Listed below are 12 crystals of space group P3m1 together with their density and volume per atom, each obtained from a PBE+D3(BJ) calculation in the unnamed code.

```
crystal    density (g/cm³)  volume per atom (Å³)
Li2SnF3               4.48                 11.70
ZnGaSiH               4.46                 15.28
Zr2BAs3               6.30                 18.36
BaAlSiH               3.94                 20.37
CaPt4S8               6.20                 22.18
ZrBiSe3               6.55                 27.22
NiPdIrWMo            14.88                 14.22
MoS2                  5.08                 17.45
ZrF2                  4.46                 16.05
KBF3                  2.39                 14.85
C3N                   2.49                  8.33
CdS                   4.31                 27.83
```

The largest volume per atom in the table belongs to CdS (27.83 Å³). The smallest volume per atom belongs to C3N (8.33 Å³). No clear relationship between the volume per atom and the density emerges from this table.

Density is the mean atomic mass divided by the volume per atom. With mass in u and volume in Å³, multiplying by 1.6605 gives g/cm³. Among the crystals that contain sulfur, 3 in all, the mean volume per atom comes to 22.49 Å³, whereas the other entries give a mean of 16.26 Å³.